For 9 point defects in crystals that contain silicon, we calculated the change in volume per atom, distance to the site's neighbours and density of states near the Fermi level with PBEsol, using the unnamed plane-wave code. The results are collected in the table.

| crystal | crystal structure | defect | change in volume (%) | mean distance to neighbours (Å) | DOS within 0.4 eV of the Fermi level (states/eV per atom) |
|---|---|---|---|---|---|
| Cr3Si | Pm-3n | 4.17% Nb | 1.991 | 2.65 | 0.7 |
| TiNbSi4 | F222 | 25% Zn | 3.005 | 2.85 | 0.6 |
| TiSiGe | F222 | Ga-doped, cell of 36 atoms | 0.607 | 2.73 | 0.4 |
| Co3PdSi3Ge | R3 | Pb-doped, cell of 32 atoms | 2.984 | 2.75 | 0.4 |
| W3MoSi8 | P2/m | Hf-doped, cell of 24 atoms | 1.992 | 2.65 | 0.2 |
| TaSi2C3 | P3m1 | Nb-doped, cell of 48 atoms | -0.052 | 2.06 | 0.2 |
| Si6GeC5 | Pmm2 | 16.7% Ga | 2.552 | 1.99 | 0.2 |
| CrWSi4 | C2/m | Mn-doped, cell of 36 atoms | -0.175 | 2.53 | 0.2 |
| Si2Ge7Sn | R3m | 16.7% Ga | 0.211 | 2.45 | 0.1 |

With 2.85 Å, the distance to the site's neighbours of TiNbSi4 with 25% Zn is the largest in this table. The distance to the site's neighbours of Si6GeC5 with 16.7% Ga, 1.99 Å, is the smallest. In most cases, the crystals whose density of states near the Fermi level is higher are also those whose distance to the site's neighbours is larger. Cr3Si with 4.17% Nb and Pb-doped Co3PdSi3Ge go against this tendency. The density of states near the Fermi level is 0.7 states/eV per atom for Cr3Si with 4.17% Nb and 0.4 states/eV per atom for Pb-doped Co3PdSi3Ge, so it is higher for Cr3Si with 4.17% Nb, but the distance to the site's neighbours of Cr3Si with 4.17% Nb is smaller: 2.65 Å compared with 2.75 Å.